The entries of the following table give the mean nearest-neighbour distance and formation energy of 12 crystals of three elements, as computed with rSCAN in GPAW 26.7.0.

| crystal | structure | mean nearest-neighbour distance (Å) | formation energy (eV/atom) |
|---|---|---|---|
| MgZnO2 | P3m1 | 1.97 | -2.257 |
| MgZnS2 | P3m1 | 2.36 | -1.323 |
| MgZnSe2 | P3m1 | 2.49 | -1.144 |
| ZnBeS2 | P3m1 | 2.17 | -1.078 |
| Sc6In2O | Fm-3m | 2.43 | -1.060 |
| SrAg2Te2 | P-3m1 | 2.97 | -0.846 |
| TaNbAs2 | Imm2 | 2.61 | -0.735 |
| AgAsO3 | R3m | 1.81 | -0.580 |
| AlGa5As6 | P3m1 | 2.46 | -0.491 |
| Ag2GeS3 | Cmc2_1 | 2.31 | -0.311 |
| GeSnS2 | P4/mmm | 2.80 | -0.242 |
| SiPbC2 | P3m1 | 2.00 | 0.793 |

Among all entries, the largest mean nearest-neighbour distance is found for SrAg2Te2 and the smallest mean nearest-neighbour distance for AgAsO3, with values of 2.97 Å and 1.81 Å respectively. Here the mean nearest-neighbour distance varies without any evident dependence on the formation energy. For MgZnO2 1.97 Å, MgZnS2 2.36 Å, MgZnSe2 2.49 Å, each step down the group of the varying element raises the mean nearest-neighbour distance.